## Values of elastic constant C13 and elastic constant C33 in crystals of three elements

The table lists the elastic constant C13 and elastic constant C33 of 11 crystals of three elements, calculated with PET-OMat-S in UPET 0.3.1.

| crystal | C13 (GPa) | C33 (GPa) |
|---|---|---|
| ZnCdTe2 (R3m) | 23 | 73 |
| GaTlAs2 (P4/mmm) | 22 | 96 |
| TiNb2N3 (P4/mmm) | 140 | 523 |
| Fe3RuC4 (R3) | 78 | 482 |
| Al3RuW (I4mm) | 150 | 197 |
| GaInSe3 (P6_3/mmc) | 33 | 78 |
| YMnAl (P4/nmm) | 48 | 96 |
| Si3Pb3N8 (P-6) | 31 | 267 |
| Ta2CrC2 (R-3m) | 142 | 394 |
| Cd2PbTe3 (P3m1) | 21 | 49 |
| SiSnP2 (P3m1) | 1 | 3 |

Where the elastic constant C33 is higher, the elastic constant C13 is usually higher too. Fe3RuC4 has a higher elastic constant C33 than Al3RuW, 482 GPa against 197 GPa, but a lower elastic constant C13, 78 GPa against 150 GPa. This runs against the trend. Of all entries, the elastic constant C33 is highest for TiNb2N3, at 523 GPa, and lowest for SiSnP2, at 3 GPa.